Listed below are 10 crystals of four elements together with their transverse speed of sound, maximum zone-centre phonon frequency without LO shift and elastic constant C12. Each value comes from a calculation with MACE-MPA-0 in MACE.

```
crystal              transverse speed of sound (km/s)  max. phonon at Γ, no LO shift (cm⁻¹)  C12 (GPa)
Li4AlAgAu2 (R-3m)                               1.441                                399.58         39
AlInB2N4 (P-4m2)                                4.700                                951.00         59
LiYHf2O6 (P4/mmm)                               3.147                                826.03         70
BaNb2PbO6 (P4/mmm)                              2.777                                441.46        110
Ti3Co3Si2Ge (P-62m)                             3.494                                408.66        120
MnCo3Ni3Pt (P-4m2)                              3.094                                233.46        138
Nb3CoAgMo3 (R3)                                 2.623                                209.06        140
Zn2AgBO4 (I-42m)                                2.883                                828.12        143
MgTi4CoO8 (F-43m)                               3.321                                582.98        153
TiNb2CN2 (P-3m1)                                4.368                                506.32        209
```

The elastic constant C12 ranges from 39 GPa for Li4AlAgAu2 to 209 GPa for TiNb2CN2. Knowing the elastic constant C12 of a crystal in this table says little about its transverse speed of sound. The mean elastic constant C12 is 161 GPa for the 3 crystals that contain titanium, and 100 GPa for all the others. Whether all of these crystals can be made is not something these calculations can tell. Some of them are known only on paper.